Calculations with PBEsol in Quantum ESPRESSO gave the density of states near the Fermi level and work function shown here for 8 films with (100) faces. Lattice parameters and atomic positions come from an earlier relaxation with LDA.

| crystal | crystal structure | film | DOS within 0.2 eV of the Fermi level (states/eV per atom) | work function (eV) |
|---|---|---|---|---|
| NiRu(100) | – | 8 Å, Ni at the surface | 1.42 | 5.135 |
| PtIrSi2(100) | – | 7 Å, Ir at the surface | 0.47 | 4.952 |
| PdS2(100) | Pbca | 8.3 Å | 0.27 | 5.409 |
| VO2(100) | rutile | 11.3 Å | 0.64 | 5.667 |
| NiCuRu2(100) | – | 8 Å, Cu at the surface | 1.08 | 4.878 |
| Pt2IrRuSi4(100) | – | 7 Å, Ru at the surface | 0.52 | 4.842 |
| Ti2Ni2SiGe(100) | Pmn2_1 | 7.3 Å | 0.99 | 4.504 |
| NiRhRu2(100) | – | 8 Å, Rh at the surface | 1.43 | 5.381 |

Across the table, the density of states near the Fermi level ranges from 0.27 states/eV per atom for PdS2(100) to 1.43 states/eV per atom for NiRhRu2(100). Sorting the entries by density of states near the Fermi level does not bring the work function into any clear order. Averaged over the 4 crystals that contain nickel, the density of states near the Fermi level is 1.23 states/eV per atom. Over the others it is 0.47 states/eV per atom.